Calculated values, PBE in VASP 6.6.1: volume per atom and density for 8 crystals that contain arsenic, one row per crystal. The mean atomic mass is fixed by the formula, so it is not part of the calculated results.

| crystal | structure | mean atomic mass (u) | volume per atom (Å³) | density (g/cm³) |
|---|---|---|---|---|
| ScGa2AsP2 | P6/mmm | 54 | 31.30 | 2.84 |
| Sc7As | Fm-3m | 49 | 22.67 | 3.57 |
| Sc7As | P4/mmm | 49 | 22.59 | 3.58 |
| AlAs | P6_3/mmc | 51 | 22.56 | 3.75 |
| Ga4AsP3 | Amm2 | 56 | 21.55 | 4.30 |
| BAs | Pmmn | 43 | 15.41 | 4.62 |
| ScAs6 | Cmmm | 71 | 21.17 | 5.54 |
| Cr3As2 | P3m1 | 61 | 14.33 | 7.09 |

The volume per atom runs from 14.33 Å³ for Cr3As2 up to 31.30 Å³ for ScGa2AsP2. The density and the volume per atom tend to move in opposite directions in this table, although a few rows break the pattern. One exception is ScAs6: its density is higher than that of BAs (5.54 g/cm³ against 4.62 g/cm³), yet its volume per atom is larger (21.17 Å³ against 15.41 Å³). Although ScAs6 takes more room per atom than BAs, it comes out denser, because its atoms average 71 u while those of BAs average 43 u. Taking only the 4 crystals that contain scandium, I get a mean volume per atom of 24.43 Å³. The others give 18.46 Å³.